Point defects in crystals that contain sulfur: calculated density of states near the Fermi level and change in volume per atom

We report the density of states near the Fermi level and change in volume per atom of 18 point defects in crystals that contain sulfur. All values were obtained from rev-vdW-DF2 calculations performed with VASP.

```
crystal	crystal structure	defect	DOS within 0.4 eV of the Fermi level (states/eV per atom)	change in volume (%)
TaNbTe2SeS	P3m1	N-doped, cell of 36 atoms	0.7	-0.58
PtWTeS3	P3m1	In-doped, cell of 24 atoms	0.7	2.13
FeS	P4/nmm	6.25% Sb	0.7	3.11
NbMoSe2S2	P-6m2	Cr-doped, cell of 24 atoms	0.5	-1.00
ZrVSe2S2	P-3m1	P-doped, cell of 24 atoms	0.5	-1.88
HfMoTe2S2	P-6m2	12.5% Bi	0.5	0.60
HfTaTe2S2	P3m1	12.5% Br	0.5	0.40
VWSe2S2	P3m1	P-doped, cell of 24 atoms	0.4	-0.64
TaReMo2S8	Pmm2	N-doped, cell of 24 atoms	0.4	-0.65
W4Te5S3	Pm	25% Ta	0.4	0.76
Pt2Se3S	P3m1	Fe-doped, cell of 24 atoms	0.3	-1.87
MoTeS	P3m1	25% Bi	0.3	4.44
HfPtTe2S2	Pm	P-doped, cell of 24 atoms	0.3	-0.14
Pt4Se7S	Pm	7.14% As	0.2	-0.87
TaWS4	P-6m2	Br-doped, cell of 24 atoms	0.2	1.41
TiMo3S8	P-6m2	8.33% Nb	0.2	0.24
PtSeS	P3m1	8.33% N	0.2	-1.89
ReMo3S8	Pmm2	12.5% As	0.0	1.49
```

No consistent trend connects the density of states near the Fermi level with the change in volume per atom in the present data. For the 7 entries that contain selenium, the mean change in volume per atom amounts to -1.25 %, as against 1.25 % for the rest.